The mean nearest-neighbour distance and density of states near the Fermi level in the following table were computed in VASP 6.6.1 with LDA, for 18 crystals that contain copper. The mean atomic mass is given by the formula alone, so it is not a calculated result.

| crystal | mean nearest-neighbour distance (Å) | DOS within 0.2 eV of the Fermi level (states/eV per atom) | mean atomic mass (u) |
|---|---|---|---|
| In2Cu (I4/mcm) | 2.71 | 0.35 | 97.73 |
| Cu3Ag3Sn2 (Pmm2) | 2.70 | 0.26 | 93.96 |
| Cu3Ag3Pb2 (Pmm2) | 2.66 | 0.28 | 116.08 |
| Al2Cu3Ag3 (Pmm2) | 2.61 | 0.32 | 71.03 |
| TiCu (WC type) | 2.61 | 0.98 | 55.71 |
| ErCu4Pt (F-43m) | 2.56 | 2.18 | 102.75 |
| Nb3AlCuMo3 (Pmm2) | 2.54 | 1.05 | 82.14 |
| ScCu4Pt (F-43m) | 2.51 | 0.67 | 82.37 |
| Al2Cu (I4/mcm) | 2.49 | 0.33 | 39.17 |
| Al6NiCu (P-6m2) | 2.45 | 0.50 | 35.52 |
| CoNiCu (P3m1) | 2.41 | 1.04 | 60.39 |
| Cu3SbSe4 (I-42m) | 2.38 | 0.31 | 78.54 |
| Ca2CuCl2O2 (I4/mmm) | 2.28 | 0.12 | 35.23 |
| Cu2PBrN2 (P-6m2) | 2.12 | 0.26 | 44.33 |
| CuPbO2 (P4/mmm) | 2.10 | 0.34 | 75.69 |
| CuBSe2 (P3m1) | 2.10 | 0.26 | 58.07 |
| HfCuN2 (P3m1) | 1.98 | 0.86 | 67.51 |
| CuRuBC (Amm2) | 1.87 | 0.44 | 46.86 |

The density of states near the Fermi level does not follow the mean atomic mass in any obvious pattern here.